Comparison of crystals of space group P3m1 that contain selenium by band gaps

The table lists the band gaps of 7 crystals of space group P3m1 that contain selenium, calculated with PBEsol+SOC in GPAW. Structural relaxation preceded these calculations and used PBEsol. The mean atomic mass is independent of the calculations, being determined by the formula.

```json
[
  {"crystal": "Cd4SeS3", "band gap (eV)": 0.562, "mean atomic mass (u)": 78.1},
  {"crystal": "Mg2SeS", "band gap (eV)": 2.618, "mean atomic mass (u)": 39.9},
  {"crystal": "Cd2SeS", "band gap (eV)": 0.542, "mean atomic mass (u)": 84.0},
  {"crystal": "Zn4SeS3", "band gap (eV)": 1.453, "mean atomic mass (u)": 54.6},
  {"crystal": "MgZnSeS", "band gap (eV)": 1.722, "mean atomic mass (u)": 50.2},
  {"crystal": "Zn2SeS", "band gap (eV)": 1.344, "mean atomic mass (u)": 60.4},
  {"crystal": "InCuSe2", "band gap (eV)": 0.000, "mean atomic mass (u)": 84.1}
]
```

The smallest band gap, 0.000 eV, belongs to InCuSe2, and the largest, 2.618 eV, to Mg2SeS. The ranking by band gap is the exact reverse of the ranking by mean atomic mass.